### Crystals of three elements: effective electron mass and effective hole mass

Using GPAW at the r2SCAN level, we obtained the effective electron mass and effective hole mass of 10 crystals of three elements, as listed below. Each structure had been relaxed with PBE before the present calculations. Only the mean atomic mass is derived from the formula, not from the calculations.

| crystal | structure | electron mass (mₑ) | hole mass (mₑ) | mean atomic mass (u) |
|---|---|---|---|---|
| Cs2NiF6 | Fm-3m | 5.4 | 5.1 | 48.7 |
| SnSiO4 | C2 | 0.6 | 2.4 | 35.1 |
| CsKSe3 | Cmc2_1 | 0.6 | 2.6 | 81.8 |
| KLuS2 | R-3m | 0.5 | 0.5 | 69.5 |
| Cs3KBr4 | Im-3m | 0.4 | 1.9 | 94.7 |
| HfGeO4 | Cmmm | 0.3 | 1.7 | 52.5 |
| Al6As5P | P31m | 0.3 | 0.3 | 47.3 |
| RbSnBr3 | cubic perovskite | 0.1 | 0.1 | 88.8 |
| Ga2AsP | Cm | 0.1 | 0.2 | 61.3 |
| GaCuSe2 | I-42d | 0.1 | 0.2 | 72.8 |

With few exceptions, the effective electron mass is larger where the effective hole mass is larger. One departure from this trend involves Cs3KBr4 and KLuS2: although the effective hole mass of Cs3KBr4 is larger (1.9 mₑ versus 0.5 mₑ), its effective electron mass, 0.4 mₑ, is smaller than that of KLuS2, 0.5 mₑ. A mean effective hole mass of 3.2 mₑ is found for the 3 crystals that contain caesium, and one of 0.8 mₑ for all others. At 5.1 mₑ, the effective hole mass of Cs2NiF6 is the largest in the table. That of RbSnBr3, 0.1 mₑ, is the smallest.